Calculations with r2SCAN+rVV10, carried out in VASP 6.6.1, give the minimum direct gaps of the 8 crystals that contain selenium listed below. The crystal structures had been relaxed beforehand with rVV10. Derived from the formula alone, the mean atomic mass is not a calculated result.

```
crystal      structure  mean atomic mass (u)  minimum direct gap (eV)
GaAsP2Se6           R3                 68.04                     1.02
PtGeSe2S2         P2/m                 81.63                     0.51
GeBi2Sb2Se7       P3m1                107.24                     0.31
Pt2SeS3           P3m1                 94.22                     0.71
ZrSnSeS3          P3m1                 64.18                     1.58
HfIn2Se3        P2_1/m                107.51                     0.39
Zr2SeS3           P3m1                 59.60                     1.35
GeSe          wurtzite                 75.80                     1.48
```

Where the minimum direct gap is larger, the mean atomic mass is mostly lower. Against this trend, Pt2SeS3 has a larger minimum direct gap than PtGeSe2S2 (0.71 eV and 0.51 eV), but a mean atomic mass that is higher, 94.22 u as opposed to 81.63 u. Of all the entries, ZrSnSeS3 reaches the largest minimum direct gap and GeBi2Sb2Se7 the smallest minimum direct gap, at 1.58 eV and 0.31 eV respectively.